## Crystals of space group F-43m, elastic constant C44 and minimum optical phonon frequency

Table of elastic constant C44 and minimum optical phonon frequency, calculated with MACE-MPA-0 in MACE, covering 16 crystals of space group F-43m. The mean atomic mass needs no calculation beyond the formula.

| crystal | C44 (GPa) | mean atomic mass (u) | min. optical phonon at Γ (cm⁻¹) |
|---|---|---|---|
| LiLu4AlTe8 | 15 | 125 | 30 |
| CaLiPb2 | 9 | 115 | 60 |
| TiTaCuRu | 58 | 98 | 91 |
| TaAlCuAg | 80 | 95 | 116 |
| NbAlCuPt | 70 | 95 | 97 |
| AlNiWMo | 58 | 91 | 57 |
| TiAgRhRu | 36 | 90 | 126 |
| CoCuAgSn | 50 | 87 | 111 |
| Co4WMo | 105 | 86 | 29 |
| AlAgRhRu | 60 | 85 | 133 |
| LiInAgPd | 50 | 84 | 102 |
| CuRu2P2I2 | 16 | 83 | 46 |
| MnNiRuGe | 81 | 72 | 170 |
| BaSrTiPbO6 | 59 | 58 | -127 |
| ZnCuRh4O8 | 53 | 48 | 113 |
| MgZnAl4S8 | 57 | 32 | 121 |

The highest elastic constant C44 in the table is that of Co4WMo (105 GPa), the lowest that of CaLiPb2 (9 GPa). Plotted against the elastic constant C44, the mean atomic mass would show no clear pattern for these entries. The 3 crystals that contain lithium have a mean elastic constant C44 of 25 GPa, the others one of 60 GPa. Negative values in the phonon table stand for imaginary frequencies. These show that the structure is not stable in this form.